For 13 sheets that contain nitrogen, the table shows mean nearest-neighbour distance and density of states near the Fermi level. These are results of PBE+D3(BJ) calculations run in VASP.

```
crystal                     form  mean nearest-neighbour distance (Å)  DOS within 0.2 eV of the Fermi level (states/eV per atom)
TaIN                    2 layers                               2.3579                                                       0.61
NbWN2Cl2            single layer                               2.1846                                                       0.29
Bi3N4     turned 180°, N over Bi                               2.3190                                                       0.57
NiBBiN                  2 layers                               1.8858                                                       0.23
ZrTiTe2N                2 layers                               2.4765                                                       0.41
MgSe3N                  2 layers                               2.0479                                                       0.19
VSbN2Cl2            single layer                               2.2435                                                       0.41
HfPbPN                  2 layers                               2.4319                                                       0.37
NbWI2N2                 2 layers                               2.3094                                                       0.40
NbIN                single layer                               2.3514                                                       0.57
Y2BBr2N                 2 layers                               2.1912                                                       0.34
InPN2                   2 layers                               1.8095                                                       0.22
NbBrN                   3 layers                               2.2774                                                       1.15
```

As a rule, though with exceptions, a crystal with a larger mean nearest-neighbour distance here also has a higher density of states near the Fermi level. HfPbPN and NbBrN are an exception. The mean nearest-neighbour distance of HfPbPN, 2.4319 Å, exceeds that of NbBrN, 2.2774 Å, yet the density of states near the Fermi level of HfPbPN is lower: 0.37 states/eV per atom against 1.15 states/eV per atom. The density of states near the Fermi level ranges from 0.19 states/eV per atom for MgSe3N to 1.15 states/eV per atom for NbBrN. Mean density of states near the Fermi level: 0.60 states/eV per atom for the 4 crystals that contain niobium, 0.37 states/eV per atom for the rest.